For 11 crystals of four elements, the maximum atomic spin moment and volume per atom were calculated with PBEsol using VASP 6.6.1, and the results are given in the table.

```
crystal             max. spin moment of an atom (μB)  volume per atom (Å³)
TaMn2AlO6 (Fm-3m)                              4.538                  10.9
MnCr4FeS8 (F-43m)                              4.025                  17.2
Ba2NbFeO6 (I4/mmm)                             3.902                  13.1
FeCo5NiPt (Immm)                               2.753                  11.2
AlFe2Sb3O9 (Cmmm)                              2.373                  10.7
Li4Mn3NiO8 (R-3m)                              2.174                   8.2
TaNbV2O8 (C222)                                1.704                  12.0
TiV2WO8 (Pm)                                   1.467                  10.3
Sr2CuTeO6 (I4/m)                               0.589                  12.5
FeOsBi2I2 (P2/m)                               0.554                  23.8
Mn4AlInB4 (Cmmm)                               0.276                   9.6
```

For the crystals considered here, volume per atom and maximum atomic spin moment vary largely independently of each other.